## Band gap and maximum atomic spin moment, crystals that contain fluorine

Calculated band gap and maximum atomic spin moment of 10 crystals that contain fluorine. Method HSE03, program VASP 6.6.1. Geometries come from a relaxation with PBEsol. The mean atomic mass is not calculated but taken from the formula.

| crystal | mean atomic mass (u) | band gap (eV) | max. spin moment of an atom (μB) |
|---|---|---|---|
| KCoF3 (cubic perovskite) | 31.0 | 0.000 | 2.767 |
| CoF2 (rutile) | 32.3 | 4.502 | 2.787 |
| Li2MnF6 (P-31m) | 20.3 | 4.530 | 2.868 |
| Li2MnF6 (P-31c) | 20.3 | 4.952 | 2.879 |
| Li2MnF6 (P4_2/mnm) | 20.3 | 4.742 | 2.879 |
| Li2MnF6 (P-3m1) | 20.3 | 4.618 | 2.900 |
| FeF2 (rutile) | 31.3 | 3.438 | 3.724 |
| KFeF3 (cubic perovskite) | 30.4 | 0.000 | 3.741 |
| FeAgF4 (Cmmm) | 40.0 | 1.973 | 4.314 |
| KMnF3 (cubic perovskite) | 30.2 | 3.464 | 4.650 |

KMnF3 has the largest maximum atomic spin moment (4.650 μB), and KCoF3 has the smallest maximum atomic spin moment (2.767 μB). In this table, maximum atomic spin moment does not follow band gap in any clear way.